For 13 crystals of four elements, the minimum direct gap and effective electron mass given here were calculated with PBE, using GPAW 26.7.0. The calculations start from structures that had been relaxed beforehand with PBEsol. Unlike the other columns, the mean atomic mass comes from the formula alone and not from the calculations.

| crystal | structure | mean atomic mass (u) | minimum direct gap (eV) | electron mass (mₑ) |
|---|---|---|---|---|
| GeSnPb2S6 | Amm2 | 79.81 | 1.2 | 0.214 |
| AlGaBP3 | P3m1 | 33.41 | 1.1 | 0.411 |
| LaLuAl2O6 | Fm-3m | 46.38 | 3.3 | 0.493 |
| AlIn2AsP2 | Imm2 | 65.58 | 1.1 | 0.083 |
| CaMgC2O6 | R-3 | 18.44 | 5.5 | 2.121 |
| MgZn2CdTe4 | Pm | 97.23 | 1.3 | 0.102 |
| BeCd3TeSe3 | P3m1 | 88.84 | 0.9 | 0.099 |
| BeCd3Se2S2 | Cmm2 | 71.04 | 1.4 | 0.143 |
| SiGeSn2O8 | Immm | 38.84 | 1.5 | 0.230 |
| Sc4ZnCdO8 | F-43m | 34.69 | 3.1 | 0.397 |
| Cs2Pb2I3Br3 | Cmmm | 130.06 | 1.3 | 0.164 |
| Y3AlGa2N6 | Cm | 43.10 | 2.0 | 0.252 |
| CsLiTa2O6 | Fm-3m | 59.77 | 2.1 | 0.406 |

Among these crystals, CaMgC2O6 has the largest effective electron mass, at 2.121 mₑ, and AlIn2AsP2 the smallest, at 0.083 mₑ. In general, the effective electron mass tends to be smaller where the mean atomic mass is higher, though not in every case. Not every pair follows the pattern. For Cs2Pb2I3Br3 and AlIn2AsP2, the mean atomic masses are 130.06 u and 65.58 u, so Cs2Pb2I3Br3 has the higher mean atomic mass, yet the effective electron masses are 0.164 mₑ and 0.083 mₑ, and the effective electron mass of Cs2Pb2I3Br3 is the larger one. LaLuAl2O6 and Sc4ZnCdO8 form a further exception. The mean atomic mass of LaLuAl2O6 is higher (46.38 u versus 34.69 u), while its effective electron mass (0.493 mₑ) is larger than that of Sc4ZnCdO8 (0.397 mₑ). For the 5 crystals in the table that contain oxygen, the mean effective electron mass comes to 0.729 mₑ. The remaining crystals have a mean of 0.183 mₑ.